Films that contain silicon: electron affinity, minimum direct gap and ionisation energy

For 6 films that contain silicon, the electron affinity, minimum direct gap and ionisation energy were calculated with PBE+D4, using VASP, and the results are collected in the following table. The geometries were not optimised in this step, having previously been relaxed with PBEsol.

| crystal | crystal structure | film | electron affinity (eV) | minimum direct gap (eV) | ionisation energy (eV) |
|---|---|---|---|---|---|
| SiO2(0001) | P3_221 | 5.5 Å | 4.71 | 3.6 | 8.2 |
| CaAl2Si2(11-20) | P-3m1 | 4.1 Å | 3.66 | 0.9 | 4.4 |
| SrAl2Si2(11-20) | P-3m1 | 8.4 Å | 3.21 | 0.8 | 3.6 |
| Si2N2O(110) | Cmc2_1 | 14.1 Å | 2.96 | 3.9 | 6.7 |
| SrCaSi(010) | Pnma | 9.8 Å | 2.54 | 0.4 | 2.9 |
| SiC(10-10) | wurtzite | 13.3 Å, H-capped | 2.35 | 3.0 | 5.0 |

At the extremes of the table are Si2N2O(110), whose minimum direct gap of 3.9 eV is the largest minimum direct gap listed, and SrCaSi(010), whose minimum direct gap of 0.4 eV is the smallest minimum direct gap. As a rule, though with some exceptions, the crystals with a larger minimum direct gap are also those with a higher ionisation energy. Si2N2O(110) departs from this trend. Its minimum direct gap is larger than that of SiO2(0001) (3.9 eV against 3.6 eV), yet its ionisation energy is lower (6.7 eV against 8.2 eV).